## A survey of crystals that contain manganese by calculated maximum zone-centre phonon frequency without LO shift and mean nearest-neighbour distance

The table below collects the calculated maximum zone-centre phonon frequency without LO shift and mean nearest-neighbour distance of 11 crystals that contain manganese, obtained with PET-OMat-S in UPET 0.3.1. Not all of these crystals are necessarily makeable, and calculations of this kind do not settle the question. Some exist only on paper.

| crystal | structure | max. phonon at Γ, no LO shift (cm⁻¹) | mean nearest-neighbour distance (Å) |
|---|---|---|---|
| MnFeAgO4 | Imma | 600.7 | 2.02 |
| Mn6FePtN2 | P4/mmm | 625.3 | 2.08 |
| BaCaMn2O6 | P-6m2 | 658.9 | 2.10 |
| MnP4 | I4/mmm | 450.0 | 2.20 |
| Mn2NiCu | R3m | 321.2 | 2.44 |
| MnW | CsCl type | 143.1 | 2.60 |
| MnFeNi3Pt3 | Pmm2 | 249.3 | 2.61 |
| Mn2GaRh | P4/mmm | 248.3 | 2.64 |
| MnIn2FeCu4 | R-3m | 193.1 | 2.64 |
| MnCoPd2 | C2/m | 229.5 | 2.67 |
| MgMnTeSe | Cm | 240.1 | 2.80 |

The mean nearest-neighbour distance ranges from 2.02 Å for MnFeAgO4 to 2.80 Å for MgMnTeSe. Crystals with a higher maximum zone-centre phonon frequency without LO shift mostly have a smaller mean nearest-neighbour distance. Against this tendency, MgMnTeSe has a higher maximum zone-centre phonon frequency without LO shift than MnW (240.1 cm⁻¹ against 143.1 cm⁻¹) but a larger mean nearest-neighbour distance (2.80 Å against 2.60 Å).